The mean nearest-neighbour distance and density of crystals that contain hafnium

The table summarizes PET-OMat-S results from UPET for the mean nearest-neighbour distance and density of 11 crystals that contain hafnium. Unlike the other columns, the mean atomic mass comes from the formula alone rather than from the calculations.

| crystal | structure | mean atomic mass (u) | mean nearest-neighbour distance (Å) | density (g/cm³) |
|---|---|---|---|---|
| HfTe | WC type | 153.0 | 2.904 | 10.8 |
| Hf4Al3 | P6/mmm | 113.6 | 2.780 | 9.8 |
| HfCuGe | I4/mmm | 104.9 | 2.624 | 10.8 |
| HfTa2C3 | C2/m | 96.1 | 2.251 | 13.8 |
| HfTa2NbN4 | Pmm2 | 86.2 | 2.237 | 12.8 |
| ScHfAl | P4/nmm | 83.5 | 2.946 | 6.3 |
| HfTaSi4 | F222 | 78.6 | 2.592 | 8.5 |
| KLaHf2O6 | Amm2 | 63.1 | 2.195 | 7.4 |
| HfSnO4 | I4_1/a | 60.2 | 2.026 | 8.6 |
| HfTiO4 | I4_1/amd | 48.4 | 1.862 | 6.5 |
| Hf2TaSi9C12 | P31m | 39.0 | 1.936 | 5.5 |

There is a general trend for the mean nearest-neighbour distance to be larger where the mean atomic mass is higher. HfCuGe does not fit this tendency: its mean atomic mass is higher than that of ScHfAl (104.9 u against 83.5 u), yet its mean nearest-neighbour distance is smaller (2.624 Å against 2.946 Å). The largest mean nearest-neighbour distance in the table belongs to ScHfAl (2.946 Å), and the smallest to HfTiO4 (1.862 Å).